## The surface energy and mean nearest-neighbour distance of films that contain aluminium, as calculated

The table lists surface energy and mean nearest-neighbour distance for 16 films that contain aluminium. I calculated every value with PET-OMat-S, running UPET.

```
crystal             crystal structure    film  surface energy (J/m²)  mean nearest-neighbour distance (Å)
TaAl(010)                        Cmmm  10.5 Å                   1.88                               2.8024
Ti2AlGa(110)                     Pmmm   6.9 Å                   1.52                               2.7518
LaCeAl2Si2(010)                  Imm2   4.3 Å                   0.94                               2.6705
CaAl2SiPb(11-20)                 P3m1   8.7 Å                   0.54                               2.6662
TaAl3(100)                     I4/mmm   3.9 Å                   1.85                               2.6562
Al2CuAg(110)                     P4mm   4.0 Å                   1.01                               2.6374
Al3Ga2Sb4P(11-20)                 R3m   6.4 Å                   0.51                               2.5854
MgAl2Si2(11-20)                 P-3m1   6.1 Å                   0.87                               2.5548
Al4GaSb2As3(11-20)                R3m   6.2 Å                   0.58                               2.5135
NbAlCo2(110)                   P4/mmm   7.8 Å                   2.24                               2.4993
Al2Ru(110)               antifluorite   6.1 Å                   1.37                               2.4775
Al5SbAs3P(11-20)                  R3m   8.1 Å                   0.62                               2.4491
Al5As4P(11-20)                    R3m   8.0 Å                   0.72                               2.4229
Al4InAs2P3(11-20)                 R3m   4.0 Å                   0.58                               2.3599
YSc2AlInN5(010)                  Imm2   9.2 Å                   0.81                               2.1892
AlN(110)                  zinc blende  13.9 Å                   2.28                               1.8730
```

No clear link shows up between the mean nearest-neighbour distance and the surface energy in this set. A mean surface energy of 0.61 J/m² holds for the 4 crystals that contain phosphorus, compared with 1.32 J/m² for the others. For Al4GaSb2As3(11-20) and NbAlCo2(110), a similar mean nearest-neighbour distance (2.5135 Å, 2.4993 Å) goes with a clearly different surface energy (0.58 J/m², 2.24 J/m²).